# Gap between filled and empty levels and maximum atomic spin moment for a set of oxygen vacancies

This table holds calculated values of the gap between filled and empty levels and maximum atomic spin moment for 8 oxygen vacancies, obtained with LDA in CP2K. For the structures, we rely on a prior relaxation with PBEsol.

| crystal | crystal structure | defect | gap between filled and empty levels (eV) | max. spin moment of an atom (μB) |
|---|---|---|---|---|
| ZrTiPb2O6 | P4mm | O vacancy (next to 1 Ti), cell of 29 atoms | 0.00 | 0.02 |
| TiO2 | I4_1/amd | O vacancy, cell of 29 atoms | 0.00 | 0.00 |
| Mg3MnO4 | C2/m | O vacancy (next to 5 Mg and 1 Mn), cell of 31 atoms | 0.80 | 4.71 |
| MgNiO3 | R-3 | O vacancy, cell of 39 atoms | 0.22 | 0.64 |
| MnO | R-3m | O vacancy, −3.6% biaxial strain in the (0001) plane, cell of 27 atoms | 0.44 | 4.55 |
| MgV2O6 | C2/m | O vacancy (2-fold site), cell of 26 atoms | 0.23 | 1.79 |
| MgCr2O4 | I4_1/amd | O vacancy, cell of 27 atoms | 0.72 | 3.06 |
| V2MnO6 | C2/m | O vacancy (site 3 of 3), cell of 26 atoms | 0.53 | 4.40 |

The table shows a general tendency for the gap between filled and empty levels to increase along with the maximum atomic spin moment, although not in every case. Compared with the O vacancy in MgCr2O4, the O vacancy in MnO has a larger maximum atomic spin moment, 4.55 μB against 3.06 μB, but a gap between filled and empty levels that is smaller, 0.44 eV against 0.72 eV. Of the crystals in the table, 3 contain manganese. Their mean maximum atomic spin moment is 4.55 μB, that of the others 1.10 μB. The O vacancy in Mg3MnO4 has the largest maximum atomic spin moment in the table, 4.71 μB, and the O vacancy in TiO2 has the smallest, 0.00 μB.